### Crystals of space group I-4m2 that contain carbon: density of states near the Fermi level and formation energy

Listed here are 9 crystals of space group I-4m2 that contain carbon together with their density of states near the Fermi level and formation energy, each obtained from an r2SCAN calculation in GPAW.

| crystal | DOS within 0.2 eV of the Fermi level (states/eV per atom) | formation energy (eV/atom) |
|---|---|---|
| Ge5C | 0.062 | 0.41 |
| Si2GeSnC2 | 0.079 | 0.43 |
| Ge4SnC | 0.157 | 0.51 |
| Si3GeC2 | 0.186 | 0.17 |
| HfTiCN | 0.289 | -1.51 |
| TaSi2C3 | 0.360 | 0.01 |
| NbSi2C3 | 0.445 | 0.02 |
| HfMoCN | 0.450 | -0.82 |
| TiMoC | 0.530 | -0.47 |

As a rule, though with exceptions, a crystal whose formation energy is higher has a lower density of states near the Fermi level. Compare Ge4SnC with Ge5C. The former has the higher formation energy, 0.51 eV/atom against 0.41 eV/atom, but its density of states near the Fermi level is higher, 0.157 states/eV per atom against 0.062 states/eV per atom. Averaged over the 4 crystals that contain germanium, the density of states near the Fermi level is 0.121 states/eV per atom, against 0.415 states/eV per atom for the rest. The density of states near the Fermi level ranges from 0.062 states/eV per atom for Ge5C to 0.530 states/eV per atom for TiMoC.